The table lists 13 films with (100) faces together with their electron affinity, minimum direct gap and ionisation energy. All values were calculated with PBEsol in GPAW. These results rest on structures relaxed with PBE, which is another method than the one used here.

| crystal | crystal structure | film | electron affinity (eV) | minimum direct gap (eV) | ionisation energy (eV) |
|---|---|---|---|---|---|
| TiSiO4(100) | Cmmm | 9.4 Å | 7.01 | 0.5 | 7.5 |
| Al4GaAs5(100) | Imm2 | 6.1 Å | 5.04 | 0.6 | 5.3 |
| TiSnO4(100) | Cmmm | 10.0 Å | 6.73 | 0.8 | 7.5 |
| AuPS4(100) | I-4 | 9.8 Å | 5.04 | 0.8 | 5.6 |
| SnO2(100) | – | 7 Å, O at the surface | 6.39 | 1.5 | 7.8 |
| LaLuS3(100) | P2_1/m | 20.6 Å | 3.69 | 2.0 | 5.6 |
| MgTaNbO6(100) | P4_2nm | 9.5 Å | 5.36 | 2.6 | 8.0 |
| ZrTiO4(100) | I-4m2 | 5.9 Å | 4.29 | 2.7 | 6.8 |
| LiNO2(100) | Imm2 | 9.9 Å | 3.57 | 2.7 | 6.1 |
| AlGaO3(100) | C2/m | 17.7 Å | 3.94 | 3.0 | 6.9 |
| ZrGeO4(100) | I-4m2 | 3.9 Å | 4.61 | 3.3 | 7.7 |
| ZnSO4(100) | I-4 | 10.0 Å | 3.79 | 4.3 | 8.1 |
| Al2O3(100) | C2/m | 11.6 Å | 2.72 | 4.4 | 7.0 |

Sorting the rows by minimum direct gap reveals a pattern. Crystals whose minimum direct gap is larger tend to have an electron affinity that is smaller, though not in every case. ZrGeO4(100) and LaLuS3(100) go against this tendency. ZrGeO4(100) has the larger minimum direct gap of the two (3.3 eV and 2.0 eV), but its electron affinity of 4.61 eV is larger than that of LaLuS3(100), which is 3.69 eV. Of all the crystals here, TiSiO4(100) has the largest electron affinity, with 7.01 eV. The smallest electron affinity is found for Al2O3(100), with 2.72 eV.